Calculated distance to the site's neighbours and density of states near the Fermi level for point defects in crystals that contain tin

The following distance to the site's neighbours and density of states near the Fermi level values were obtained from unnamed-code calculations with r2SCAN. The set comprised 6 point defects in crystals that contain tin.

\begin{tabular}{lrrrr}
\hline
crystal & crystal structure & defect & mean distance to neighbours (Å) & DOS within 0.4 eV of the Fermi level (states/eV per atom) \\
\hline
SiGe5Sn4 & Imm2 & 5\% Sb & 2.661 & 0.099 \\
Ge2Sn2C & Cm & 8.33\% In & 2.307 & 0.107 \\
GeSn6C5 & P3m1 & P-doped, cell of 36 atoms & 1.785 & 0.135 \\
Sn & diamond & 3.12\% Fe & 2.636 & 0.175 \\
Si4Ge3Sn4C5 & Pm & 20\% P & 2.276 & 0.214 \\
Au2PdSn3 & R-3c & 8.33\% Ga & 2.710 & 0.346 \\
\hline
\end{tabular}

The density of states near the Fermi level did not follow the distance to the site's neighbours in any evident way. Similar distance to the site's neighbours did not mean similar density of states near the Fermi level here: Ge2Sn2C with 8.33% In and Si4Ge3Sn4C5 with 20% P had 2.307 Å and 2.276 Å, but 0.107 states/eV per atom and 0.214 states/eV per atom.